Calculated values of bulk modulus, mean nearest-neighbour distance, shear modulus and formation energy for 17 crystals that contain zinc follow. All runs used SevenNet-l3i5 in SevenNet 0.13.0.

| crystal | bulk modulus (GPa) | mean nearest-neighbour distance (Å) | shear modulus (GPa) | formation energy (eV/atom) |
|---|---|---|---|---|
| Na6ZnAl2 (C2/m) | 18 | 2.95 | 6.7 | 0.083 |
| MnZnTe2 (P312) | 45 | 2.88 | 9.5 | -0.118 |
| MgZn2HgTe4 (I-42m) | 39 | 2.73 | 15.6 | -0.494 |
| Zn4HgTeSe4 (Imm2) | 51 | 2.54 | 18.5 | -0.553 |
| ZnCuSn2O4 (P4mm) | 77 | 2.08 | 22.3 | -1.083 |
| Zn2Co2Ru2SiGe (P-4m2) | 194 | 2.53 | 23.9 | -0.222 |
| Zn2SeS (P3m1) | 62 | 2.40 | 24.6 | -0.748 |
| Sc2ZnAl (P4/mmm) | 81 | 2.89 | 24.9 | -0.453 |
| Zn4CdCuO6 (Cm) | 115 | 2.01 | 26.6 | -1.147 |
| Li4NbZn3O8 (R-3m) | 93 | 2.07 | 28.9 | -1.796 |
| ZnCdRh4O8 (F-43m) | 163 | 2.08 | 29.2 | -0.846 |
| ZnCdSnO4 (Imma) | 132 | 2.06 | 35.2 | -1.290 |
| HfZnO3 (Cm) | 91 | 1.99 | 42.3 | -2.535 |
| ZnNiB (Pmn2_1) | 184 | 2.09 | 50.6 | -0.090 |
| HfZnIn2O6 (R-3) | 131 | 2.11 | 52.4 | -2.015 |
| Mg3Zn2O5 (C2/m) | 156 | 2.13 | 82.2 | -2.146 |
| ZnSiN2 (R3m) | 185 | 1.79 | 83.9 | -0.523 |

Where the shear modulus is higher, the mean nearest-neighbour distance is mostly smaller. One exception: Mg3Zn2O5 has a higher shear modulus than Zn4CdCuO6 (82.2 GPa against 26.6 GPa), while its mean nearest-neighbour distance is larger (2.13 Å against 2.01 Å).

Na6ZnAl2 has the largest mean nearest-neighbour distance in the table (2.95 Å), and ZnSiN2 has the smallest (1.79 Å). For Zn2SeS and Sc2ZnAl, the shear modulus is close (24.6 GPa, 24.9 GPa), while the mean nearest-neighbour distance is not (2.40 Å, 2.89 Å).

Some of these crystals exist only on paper, and calculations of this kind cannot show whether all of them can be made.